Below are 8 crystals that contain copper with their Young's modulus, elastic constant C44 and bulk modulus. We computed them with PW91, using SIESTA. Mean atomic masses come from the formulas, not from the calculations.

```
crystal	Young's modulus (GPa)	C44 (GPa)	mean atomic mass (u)	bulk modulus (GPa)
Na3CuBr4 (P-43m)	3	1	56.5	22.1
Na3CuCl4 (P-43m)	8	4	34.3	26.0
ZrCu (CsCl type)	85	50	77.4	127.0
CuPd (CsCl type)	115	96	85.0	154.8
Cu3Pd (Cu3Au type)	134	78	74.3	159.9
Cu3Pt (Cu3Au type)	136	73	96.4	161.2
NiCu3 (Cu3Au type)	140	98	62.3	160.6
Ta2Cu (P4/mmm)	140	44	141.8	175.5
```

The highest bulk modulus is found for Ta2Cu (175.5 GPa), the lowest bulk modulus for Na3CuBr4 (22.1 GPa). In most cases, the crystal with the higher Young's modulus also has the higher bulk modulus. Compare NiCu3 and Cu3Pt. NiCu3 has a higher Young's modulus (140 GPa, against 136 GPa for Cu3Pt), but a lower bulk modulus (160.6 GPa, against 161.2 GPa).